Volume per atom and density of states near the Fermi level of crystals that contain cadmium

The table lists the calculated volume per atom and density of states near the Fermi level of 10 crystals that contain cadmium, obtained with PBE in SIESTA. Unlike the other quantities, the mean atomic mass is taken from the formula rather than calculated.

| crystal | mean atomic mass (u) | volume per atom (Å³) | DOS within 0.2 eV of the Fermi level (states/eV per atom) |
|---|---|---|---|
| ZnCd2N2 (I4/mmm) | 63.64 | 15.135 | 0.104 |
| Li2Cd2AsN (R3m) | 54.60 | 17.182 | 0.110 |
| CdCuPb2O4 (P4/mmm) | 81.79 | 17.315 | 0.116 |
| CdAg (Fd-3m) | 110.14 | 19.001 | 0.254 |
| InCd2O (Cmcm) | 88.91 | 19.499 | 0.285 |
| AlCd7 (P4/mmm) | 101.73 | 21.505 | 0.341 |
| GaCd6Bi (R-3m) | 119.15 | 24.510 | 0.390 |
| Zr4CdSnC2 (P-6m2) | 77.50 | 18.349 | 0.472 |
| CdNi3N (Pm-3m) | 60.50 | 11.594 | 0.728 |
| LiY3Cd2Pd2 (R-3m) | 88.91 | 23.940 | 0.876 |

A higher mean atomic mass tends to go with a larger volume per atom. CdAg departs from this: its mean atomic mass is higher than that of LiY3Cd2Pd2 (110.14 u against 88.91 u), yet its volume per atom is smaller (19.001 Å³ against 23.940 Å³).